The table below lists the mean nearest-neighbour distance and transverse speed of sound of 10 crystals that contain vanadium, all of which were calculated with SevenNet-l3i5 in SevenNet.

```
crystal,structure,mean nearest-neighbour distance (Å),transverse speed of sound (km/s)
V3Al3N8,Pm,1.822,3.4
LuYV2O8,I-4,1.855,3.1
Ti2VCN2,I4mm,2.080,5.1
Ti3VMn4B4,Amm2,2.175,4.4
Hf4VC5,R-3m,2.258,3.8
VCr4CuS8,F-43m,2.317,3.0
VMn2,P6_3/mmc,2.356,3.2
V6AlIn,Pm-3,2.407,2.0
V6FeAu,Pm-3,2.409,2.4
VNi2Pd3Si2Ge,Pm,2.413,2.3
```

The mean nearest-neighbour distance and the transverse speed of sound appear to be inversely linked, since a larger mean nearest-neighbour distance generally comes with a lower transverse speed of sound in this set. Not all crystals fit this pattern, as the case of Hf4VC5 and LuYV2O8 shows: the mean nearest-neighbour distance of Hf4VC5 is larger (2.258 Å against 1.855 Å), while its transverse speed of sound is higher (3.8 km/s against 3.1 km/s). At 5.1 km/s, the transverse speed of sound of Ti2VCN2 is the highest in the table, whereas V6AlIn has the lowest transverse speed of sound, with 2.0 km/s.